**Computed maximum shift of a host atom, density of states near the Fermi level and outward shift of the neighbours of hydrogen vacancies in crystals that contain hydrogen**

This table collects maximum shift of a host atom, density of states near the Fermi level and outward shift of the neighbours for 8 hydrogen vacancies in crystals that contain hydrogen, each calculated with r2SCAN in VASP.

| crystal | crystal structure | defect | max. shift of a host atom (Å) | DOS within 0.4 eV of the Fermi level (states/eV per atom) | mean outward shift of neighbours (Å) |
|---|---|---|---|---|---|
| Na2H | CdI2 type | H vacancy, cell of 26 atoms | 0.060 | 0.2 | 0.1 |
| LaH2 | fluorite | H vacancy, cell of 47 atoms | 0.058 | 0.3 | 0.1 |
| LuH2 | fluorite | H vacancy, cell of 23 atoms | 0.023 | 0.2 | 0.0 |
| TiH | rock salt | H vacancy, cell of 53 atoms | 0.027 | 0.8 | 0.0 |
| NbH2 | fluorite | H vacancy, cell of 47 atoms | 0.033 | 0.3 | 0.0 |
| TiH2 | fluorite | H vacancy, cell of 47 atoms | 0.034 | 0.5 | 0.0 |
| HfH2 | I4/mmm | H vacancy, cell of 47 atoms | 0.050 | 0.2 | 0.0 |
| V2H | I4_1/amd | H vacancy, cell of 23 atoms | 0.092 | 0.7 | −0.1 |

Sorting the table by outward shift of the neighbours leaves the maximum shift of a host atom without any clear pattern. Maximum shift of a host atom ranges from 0.023 Å for the H vacancy in LuH2 up to 0.092 Å for the H vacancy in V2H.